Values of surface energy and work function in films that contain gold

The following table gives calculated surface energy and work function for 8 films that contain gold. The calculations used PBEsol as implemented in VASP.

\begin{tabular}{lrrrr}
\hline
crystal & crystal structure & film & surface energy (J/m²) & work function (eV) \\
\hline
Mg3Au(0001) & P6\_3/mmc & 12.7 Å & 0.97 & 3.4 \\
CuAuSn8(100) & C222 & 6.4 Å & 0.53 & 4.1 \\
Al4CuAu(100) & I422 & 6.1 Å & 1.26 & 4.6 \\
AlGaAu(11-20) & R-3m & 6.4 Å & 1.09 & 4.6 \\
TiAu4(001) & I4/m & 5.9 Å & 1.72 & 4.6 \\
InAu3O2(0001) & R-3m & 10.1 Å & 0.16 & 4.7 \\
AgAu2Pt3(010) & Amm2 & 5.5 Å & 1.56 & 5.3 \\
AuS(10-10) & wurtzite & 6.6 Å & 0.23 & 5.8 \\
\hline
\end{tabular}

The table shows no clear relation between the work function and the surface energy. The surface energy ranges from 0.16 J/m² for InAu3O2(0001) to 1.72 J/m² for TiAu4(001).